Using MACE at the MACE-MPA-0 level, we have calculated the Debye temperature and elastic constant C44 of 12 crystals of space group P-4m2. The results are collected in the table below. The mean atomic mass listed in the table is obtained from the composition alone and not from the calculations.

\begin{tabular}{lrrr}
\hline
crystal & elastic Debye temperature (K) & mean atomic mass (u) & C44 (GPa) \\
\hline
TiAlN2 & 663.7 & 25.72 & 83.31 \\
Al3CuP2S2 & 425.4 & 33.82 & 45.01 \\
Cr3Fe3Ni2N2 & 578.4 & 46.89 & 85.68 \\
ZnGeP2 & 341.9 & 49.99 & 44.43 \\
Si3Sn & 347.7 & 50.74 & 37.12 \\
Al2SbP & 359.4 & 51.67 & 44.76 \\
GaInN2 & 418.2 & 53.14 & 78.93 \\
Mn2Co3Ni3 & 505.9 & 57.84 & 135.05 \\
FeCo4Ni3 & 505.7 & 58.46 & 142.02 \\
Co4Ni3Cu & 509.4 & 59.42 & 138.99 \\
Zn2SeS & 296.2 & 60.45 & 40.60 \\
TiFeNi3Pt3 & 379.3 & 108.13 & 118.81 \\
\hline
\end{tabular}

Values of the Debye temperature range from 296.2 K for Zn2SeS to 663.7 K for TiAlN2. A higher Debye temperature is, for the most part, accompanied by a higher elastic constant C44. Comparing TiAlN2 with FeCo4Ni3 illustrates a departure from the trend. With a Debye temperature of 663.7 K against 505.7 K, TiAlN2 might be expected to follow the pattern, yet its elastic constant C44 of 83.31 GPa is lower than the 142.02 GPa found for FeCo4Ni3. The tendency is broken too by Al3CuP2S2 relative to TiFeNi3Pt3: despite the higher Debye temperature of Al3CuP2S2 (425.4 K, against 379.3 K for TiFeNi3Pt3), the elastic constant C44 of Al3CuP2S2 (45.01 GPa) is lower than that of TiFeNi3Pt3 (118.81 GPa). The 3 crystals that contain nitrogen have a mean Debye temperature of 553.4 K, compared with 407.9 K for the remainder.